# Calculated lattice parameter c, formation energy and volume per atom for crystals of space group Cc

All values in the table are calculated results: the lattice parameter c, formation energy and volume per atom of 10 crystals of space group Cc, obtained with LDA in GPAW 26.7.0.

```
crystal	c (Å)	formation energy (eV/atom)	volume per atom (Å³)
ZrSiN2O	5.32	-2.07	15.0
TiSiN2O	5.06	-1.93	13.9
SiGeN2O	4.97	-1.35	12.7
Nb3AsP2	6.12	-1.00	15.8
Zn3SeS2	6.58	-0.83	19.4
Ga2S3	6.96	-0.76	20.6
Al3GaP4	6.66	-0.55	20.1
Pd4Ge2SnPb	7.19	-0.47	17.3
Al3BP4	6.31	-0.42	17.6
Ga2Te3	7.83	-0.27	29.4
```

Looking at the formation energy, the two ends are Ga2Te3 (-0.27 eV/atom) and ZrSiN2O (-2.07 eV/atom). Crystals with a higher formation energy mostly also have a larger lattice parameter c. One case that goes against this is Al3BP4 compared with Ga2S3. With a formation energy of -0.42 eV/atom against -0.76 eV/atom, Al3BP4 has the higher formation energy, but its lattice parameter c of 6.31 Å is smaller than the 6.96 Å of Ga2S3. We split the table into the 3 crystals that contain silicon and the others. The mean formation energy is -1.78 eV/atom for the first group and -0.61 eV/atom for the second.

We should keep in mind that LDA usually underestimates volumes slightly, and so overestimates densities slightly.